How point defects in crystals that contain oxygen differ in distance to the site's neighbours and change in volume per atom

None of the values below were measured. The distance to the site's neighbours and change in volume per atom of these 11 point defects in crystals that contain oxygen were calculated with MACE-MPA-0+D3(BJ) in MACE 0.3.16.

| crystal | crystal structure | defect | mean distance to neighbours (Å) | change in volume (%) |
|---|---|---|---|---|
| TiO2 | P3_121 | Cl-doped, cell of 27 atoms | 2.372 | 9.32 |
| KBe2BO3F2 | R32 | Si-doped, cell of 36 atoms | 1.593 | 4.28 |
| SnO2 | P4_2/mnm | H-doped, cell of 24 atoms | 2.077 | 1.01 |
| NbCuO3 | R-3c | Zr-doped, cell of 40 atoms | 2.121 | 0.76 |
| ScAlO3 | R3c | 25% Zr | 2.162 | 0.34 |
| SiGeO4 | Cmmm | 6.25% N, −1% biaxial strain in the (001) plane | 1.802 | 0.29 |
| LiNbO2 | P6_3/mmc | Zr-doped, +1% biaxial strain in the (0001) plane, cell of 32 atoms | 2.200 | 0.16 |
| ZnO | zinc blende | Cu-doped, cell of 32 atoms | 2.005 | −0.08 |
| Mg2ZnO3 | P-3m1 | Cu-doped, cell of 54 atoms | 2.200 | −0.12 |
| HfSn3O8 | Pmmm | Pd-doped, cell of 24 atoms | 2.038 | −1.21 |
| In2Ge2O7 | C2/m | 16.7% Si | 1.647 | −1.71 |

Cl-doped TiO2 tops the list for change in volume per atom with 9.32 %, while In2Ge2O7 with 16.7% Si comes last with −1.71 %. In this table, distance to the site's neighbours and change in volume per atom show no clear relation to each other.